Here we turn to 9 crystals of space group P-4m2 that contain phosphorus. Their bulk modulus, maximum zone-centre phonon frequency without LO shift and transverse speed of sound, as listed in the table, come from calculations with MACE-MPA-0 performed in MACE. Only the mean atomic mass is independent of the calculations. It is obtained from the formula of each crystal.

| crystal | bulk modulus (GPa) | max. phonon at Γ, no LO shift (cm⁻¹) | transverse speed of sound (km/s) | mean atomic mass (u) |
|---|---|---|---|---|
| Li2MnCoP2 | 71 | 357.16 | 3.3 | 32 |
| AlIn5P6 | 73 | 385.66 | 2.7 | 66 |
| GaInP2 | 74 | 326.50 | 2.9 | 62 |
| In2PN | 77 | 402.85 | 2.2 | 69 |
| AlBP2 | 80 | 455.47 | 4.0 | 25 |
| Ga3BP2N2 | 93 | 464.04 | 3.3 | 39 |
| GaBP2 | 96 | 492.51 | 3.6 | 36 |
| InB3P4 | 108 | 524.86 | 3.3 | 34 |
| Al2PN | 127 | 532.33 | 4.3 | 25 |

A higher bulk modulus generally goes along with a higher maximum zone-centre phonon frequency without LO shift in this table. A comparison of GaInP2 with Li2MnCoP2 runs the other way. With 74 GPa against 71 GPa, the bulk modulus of GaInP2 is higher, while its maximum zone-centre phonon frequency without LO shift, 326.50 cm⁻¹ against 357.16 cm⁻¹, is lower. The bulk modulus ranges from 71 GPa for Li2MnCoP2 to 127 GPa for Al2PN.